# Crystals of space group C2: formation energy, band gap, volume per atom and density

Below are PBEsol values of formation energy, band gap, volume per atom and density for 8 crystals of space group C2, obtained with VASP 6.6.1.

| crystal | formation energy (eV/atom) | band gap (eV) | volume per atom (Å³) | density (g/cm³) |
|---|---|---|---|---|
| Ga5Sb3N2 | -0.0720 | 0.00 | 19.9 | 6.189 |
| Ga2In4SbAs5 | -0.1854 | 0.00 | 27.3 | 5.546 |
| Zr3HfSi6Ge2 | -0.6376 | 0.00 | 16.4 | 6.445 |
| HfTiSi3Ge | -0.5774 | 0.00 | 15.2 | 6.967 |
| TiMoN | -0.9819 | 0.00 | 11.8 | 7.405 |
| Ta4RuOs3 | -0.1646 | 0.00 | 15.8 | 18.345 |
| WSnS5 | -0.2247 | 0.22 | 32.4 | 3.386 |
| AlGa2P3 | -0.4588 | 1.48 | 20.2 | 3.550 |

- Where the volume per atom is larger, the density is usually lower.
- Ga2In4SbAs5 and AlGa2P3 run against this trend. The volume per atom of Ga2In4SbAs5 is larger (27.3 Å³ against 20.2 Å³), but its density is higher (5.546 g/cm³ against 3.550 g/cm³).
- Heavier atoms (91 u on average, against 43 u for AlGa2P3) make Ga2In4SbAs5 the denser crystal, despite its larger volume per atom.
- WSnS5 has the largest volume per atom (32.4 Å³), TiMoN the smallest (11.8 Å³).